Calculated electron affinity and ionisation energy of films with (010) faces that contain nitrogen

For 16 films with (010) faces that contain nitrogen, the electron affinity and ionisation energy were calculated with PBEsol, using the unnamed code. The results are given in the table below.

```
crystal          crystal structure                     film  electron affinity (eV)  ionisation energy (eV)
Ba2ZnAsN(010)               P2_1/m                    8.3 Å                   2.148                    2.94
Sc4AlN5(010)                  Immm                    8.9 Å                   3.438                    3.72
Sc3GaIn2N6(010)               C2/m                    9.6 Å                   3.469                    4.16
Sc2AlInN4(010)                  Cm                    6.3 Å                   3.237                    4.20
Mg2TaN3(010)                  C2/m                    9.2 Å                   4.080                    4.62
In5AsP3N(010)                 Imm2                    6.1 Å                   4.695                    4.76
Si6As2N4O3(010)                  –   8 Å, As at the surface                   4.100                    4.91
GaInN2(010)                     Cm                    5.0 Å                   4.749                    5.39
Si6P2N4O3(010)                   –    8 Å, P at the surface                   4.010                    5.41
CsCN(010)                     Amm2                   17.2 Å                   1.588                    5.70
GeSn2N4(010)                P2_1/m                    8.3 Å                   5.585                    5.73
CdSiN2(010)                 Pna2_1                   10.0 Å                   4.233                    5.73
SiGeSnN4(010)               P2_1/m                    7.8 Å                   5.447                    5.74
Cd3HgGe4N8(010)                  –  14 Å, Hg at the surface                   4.949                    5.92
ZnCd3Ge4N8(010)                  –  14 Å, Zn at the surface                   5.105                    6.16
AlAsN2O(010)                    Cc                    5.8 Å                   4.383                    6.17
```

The largest electron affinity in the table belongs to GeSn2N4(010) (5.585 eV), and the smallest belongs to CsCN(010) (1.588 eV). The ionisation energy and the electron affinity mostly move in the same direction. A crystal with a higher ionisation energy usually also has a larger electron affinity. Comparing CsCN(010) with Mg2TaN3(010) shows an exception. The ionisation energy of CsCN(010) is higher (5.70 eV against 4.62 eV), while its electron affinity is smaller (1.588 eV against 4.080 eV).